With PET-OMAD-S in UPET, the elastic constant C33, lattice parameter a and elastic constant C13 were calculated for 13 crystals of space group P3m1 that contain nitrogen. The results are listed in the table.

| crystal | C33 (GPa) | a (Å) | C13 (GPa) |
|---|---|---|---|
| Ga3SbPN | 152 | 3.7459 | 50 |
| Al3Ga5As5N3 | 180 | 3.6940 | 56 |
| AlGa5PN5 | 314 | 3.2471 | 85 |
| Al2GaN3 | 399 | 3.1254 | 86 |
| Y3Sc2GaN6 | 355 | 3.2873 | 90 |
| TiZnN2 | 414 | 3.0549 | 113 |
| TaV2WCN3 | 718 | 2.8178 | 189 |
| HfV5CN5 | 482 | 2.9727 | 191 |
| Ti2MoCN2 | 410 | 3.0044 | 199 |
| HfTa2CN2 | 386 | 3.1369 | 218 |
| TaNb5CN5 | 428 | 3.1311 | 233 |
| TiTaNbN3 | 393 | 3.0302 | 250 |
| TaW2MoN4 | 569 | 2.9731 | 257 |

Of all entries, the lattice parameter a of Ga3SbPN is largest (3.7459 Å). That of TaV2WCN3 is smallest (2.8178 Å). On the whole, the elastic constant C33 is lower in crystals whose lattice parameter a is larger. The trend is not without exceptions. TaNb5CN5 is an exception. Its lattice parameter a is larger than that of TiTaNbN3 (3.1311 Å against 3.0302 Å). Yet its elastic constant C33, 428 GPa, is higher than that of TiTaNbN3, 393 GPa.